All values below come from mBEEF calculations in VASP and give the mean nearest-neighbour distance and band gap of 13 crystals that contain gallium. Whether every crystal listed can be made remains open, since calculations of this kind do not show it. Some exist only on paper.

| crystal | mean nearest-neighbour distance (Å) | band gap (eV) |
|---|---|---|
| Al2GaAsP2 (Imm2) | 2.3880 | 2.01 |
| YGa5Co (P4/mmm) | 2.5909 | 0.00 |
| Nb6AlGa (Pm-3) | 2.6167 | 0.00 |
| Al2GaP2N (Imm2) | 2.1633 | 1.21 |
| Al2GaSb3 (I-4m2) | 2.6702 | 1.07 |
| Ga2TeSe2 (I4_1md) | 2.4598 | 2.27 |
| GaAg2BSe4 (I-4) | 2.2708 | 1.32 |
| Ga4Sb3P (P-43m) | 2.5022 | 0.24 |
| Al2GaSbP2 (Imm2) | 2.4331 | 1.24 |
| Al2GaAs3 (I-4m2) | 2.4563 | 1.81 |
| GaAs (zinc blende) | 2.4414 | 1.00 |
| GaPt (CsCl type) | 2.6591 | 0.00 |
| AlGaBi2 (R3m) | 2.7487 | 0.00 |

Sorting by mean nearest-neighbour distance roughly reverses the order by band gap: the larger the mean nearest-neighbour distance, the smaller the band gap, on the whole. Compare Ga2TeSe2 with Al2GaP2N: the mean nearest-neighbour distance of Ga2TeSe2 is larger at 2.4598 Å (against 2.1633 Å), but its band gap of 2.27 eV is larger than the 1.21 eV of Al2GaP2N.